We calculated the density and volume per atom for 7 crystals of three elements and collected the results in the table below. The method was PBE, and the program was the unnamed code. We did not calculate the mean atomic mass. It came straight from the formula of each crystal.

| crystal | density (g/cm³) | mean atomic mass (u) | volume per atom (Å³) |
|---|---|---|---|
| In2BAs3 (P6/mmm) | 3.98 | 78 | 32.38 |
| Hf2TiB2 (P6/mmm) | 8.72 | 85 | 16.25 |
| Na2GaCl3 (Immm) | 2.45 | 37 | 25.05 |
| Zn2Sn5N (P-4m2) | 6.57 | 92 | 23.32 |
| Sc2H3F3 (P-4m2) | 1.96 | 19 | 15.89 |
| Al3InAs4 (Cm) | 4.13 | 62 | 24.91 |
| ScInS3 (Immm) | 2.43 | 51 | 34.98 |

- Of all the crystals, Hf2TiB2 had the highest density (8.72 g/cm³), while Sc2H3F3 had the lowest (1.96 g/cm³).
- Next we compared the mean atomic mass with the density. Crystals with a higher mean atomic mass mostly had a higher density as well, though not in every case.
- Not all crystals followed this. Compared with Al3InAs4, In2BAs3 had a higher mean atomic mass, 78 u against 62 u, and still a lower density, 3.98 g/cm³ against 4.13 g/cm³.
- In2BAs3 turned out less dense than Al3InAs4 even though its atoms were heavier. This was because the volume per atom of In2BAs3 was 32.38 Å³, compared with 24.91 Å³ for Al3InAs4. Since density equals mean atomic mass over volume per atom, the larger volume outweighed the higher mass.